The table below lists the volume per atom, formation energy and density of 18 crystals that contain tellurium. All values were calculated with PBEsol in Quantum ESPRESSO.

```
crystal	structure	volume per atom (Å³)	formation energy (eV/atom)	density (g/cm³)
Na2SnTeO6	R-3	11.8	-1.46	5.5
Ga2HgTe4	I-4	31.2	-0.25	6.5
PbSb2Te4	I-4m2	33.5	-0.06	6.8
Sn2Sb2Te4Se	Cm	31.4	-0.18	6.3
ZnHg4Te4Se	R3m	32.2	-0.17	7.5
Zn4CdTe5	R3m	29.2	-0.37	5.8
K2TiAg2Te4	P4_2/mcm	31.6	-0.66	5.0
Sn2TeS	Cm	27.0	-0.36	6.1
Cd5Te4Se	I4/mmm	25.9	-0.28	7.4
Cd5TeSeS3	R3m	27.2	-0.53	5.3
CdHg3Te4	Cm	34.7	-0.18	7.3
Mg6TeSeO12	R-3	10.7	-2.07	4.2
In5CuTe8	C2	33.1	-0.25	5.9
Na2Cd3Te4	P-43m	33.6	-0.49	4.9
Bi4Te3	R-3m	33.7	-0.16	8.6
Mg3Hg3Te4Se2	P3m1	31.7	-0.55	5.9
Y2Tl2TeS3	Cm	26.9	-1.39	6.3
MoTeO6	P4cc	13.2	-1.32	5.0
```

The volume per atom ranges from 10.7 Å³ for Mg6TeSeO12 to 34.7 Å³ for CdHg3Te4. When the crystals are compared in pairs, the one with the larger volume per atom usually also has the higher formation energy. Not all crystals follow the trend, as K2TiAg2Te4 and Cd5Te4Se show. The volume per atom is larger for K2TiAg2Te4 (31.6 Å³ versus 25.9 Å³), but the formation energy of K2TiAg2Te4, -0.66 eV/atom, is lower than that of Cd5Te4Se, -0.28 eV/atom. A second case of this kind is given by Na2Cd3Te4 and Sn2Sb2Te4Se. The volume per atom is 33.6 Å³ for Na2Cd3Te4 and 31.4 Å³ for Sn2Sb2Te4Se, so it is larger for Na2Cd3Te4. The formation energy, however, is -0.49 eV/atom for Na2Cd3Te4 and -0.18 eV/atom for Sn2Sb2Te4Se, which means that it is lower for Na2Cd3Te4. The table can be split into the 3 crystals that contain oxygen and the rest. The mean volume per atom is 11.9 Å³ for the first group and 30.9 Å³ for the second. Clearly different values of formation energy are obtained for Cd5TeSeS3 (-0.53 eV/atom) and Y2Tl2TeS3 (-1.39 eV/atom), even though their volume per atom is nearly the same (27.2 Å³ and 26.9 Å³).